Minimum direct gap, mean nearest-neighbour distance and formation energy, computed for crystals of space group Pmm2 that contain oxygen

Here are 17 crystals of space group Pmm2 that contain oxygen, and for each one we've got the minimum direct gap, mean nearest-neighbour distance and formation energy, computed with PBE using VASP.

\begin{tabular}{lrrr}
\hline
crystal & minimum direct gap (eV) & mean nearest-neighbour distance (Å) & formation energy (eV/atom) \\
\hline
Ca2ZrTiO6 & 3.15 & 2.007 & -3.16 \\
KScTi2O6 & 3.13 & 1.963 & -2.98 \\
SrZrTiPbO6 & 2.77 & 2.068 & -2.82 \\
LiTi2AlO6 & 3.19 & 1.802 & -2.73 \\
BaTi2PbO6 & 2.64 & 2.026 & -2.72 \\
KLiTa2O6 & 2.31 & 2.033 & -2.67 \\
NaLiTa2O6 & 2.33 & 2.013 & -2.66 \\
Ca2ZrSnO6 & 2.88 & 2.107 & -2.66 \\
RbLiTa2O6 & 2.34 & 2.032 & -2.62 \\
KZr2BiO6 & 3.33 & 2.157 & -2.62 \\
LiTi2BiO6 & 3.12 & 1.918 & -2.48 \\
Zr2SnPbO6 & 1.91 & 2.130 & -2.47 \\
HfTiGe2O6 & 2.15 & 1.962 & -2.27 \\
Mg2TiSnO6 & 2.26 & 1.941 & -2.25 \\
TaSn2BiO6 & 1.94 & 2.074 & -1.67 \\
ScCuSO & 0.48 & 2.118 & -1.66 \\
Li2AgAuPd2O4 & 0.61 & 2.072 & -0.68 \\
\hline
\end{tabular}

Of all the crystals listed, Li2AgAuPd2O4 comes out with the highest formation energy, -0.68 eV/atom, while Ca2ZrTiO6 has the lowest, -3.16 eV/atom. Crystals with a higher formation energy mostly have a smaller minimum direct gap. KZr2BiO6 and SrZrTiPbO6 don't follow the trend. The formation energy of KZr2BiO6 is -2.62 eV/atom, that of SrZrTiPbO6 -2.82 eV/atom, yet KZr2BiO6 has the larger minimum direct gap: 3.33 eV against 2.77 eV. LiTi2BiO6 and Zr2SnPbO6 have nearly the same formation energy, -2.48 eV/atom and -2.47 eV/atom, but their minimum direct gap differs clearly: 3.12 eV against 1.91 eV.